## Calculated mean nearest-neighbour distance and density of elemental crystals

The table that follows reports the mean nearest-neighbour distance and density of 9 elemental crystals, each calculated with rVV10 in VASP.

| crystal | structure | mean nearest-neighbour distance (Å) | density (g/cm³) |
|---|---|---|---|
| C | Fmmm | 1.4262 | 2.24 |
| Sn | Immm | 3.3625 | 6.81 |
| C | diamond | 1.5519 | 3.47 |
| Sn | Pm-3m | 3.1232 | 6.47 |
| Sn | I4/mmm | 3.3534 | 6.80 |
| Si | P6_3/mmc | 2.3702 | 2.26 |
| Sn | fcc | 3.4554 | 6.76 |
| Te | P3_121 | 2.9371 | 5.93 |
| Fe | bcc | 2.4590 | 8.10 |

As a rule, though not without exceptions, a higher density goes along with a larger mean nearest-neighbour distance in this set. The trend does not hold for Fe and Sn (fcc). Although the density of Fe, 8.10 g/cm³, is higher than that of Sn (fcc), 6.76 g/cm³, its mean nearest-neighbour distance is smaller, at 2.4590 Å against 3.4554 Å. The density of C (Fmmm) (2.24 g/cm³) is close to that of Si (2.26 g/cm³), whereas their mean nearest-neighbour distance is clearly different (1.4262 Å and 2.3702 Å). The largest mean nearest-neighbour distance in the table belongs to Sn (fcc) (3.4554 Å), and the smallest belongs to C (Fmmm) (1.4262 Å).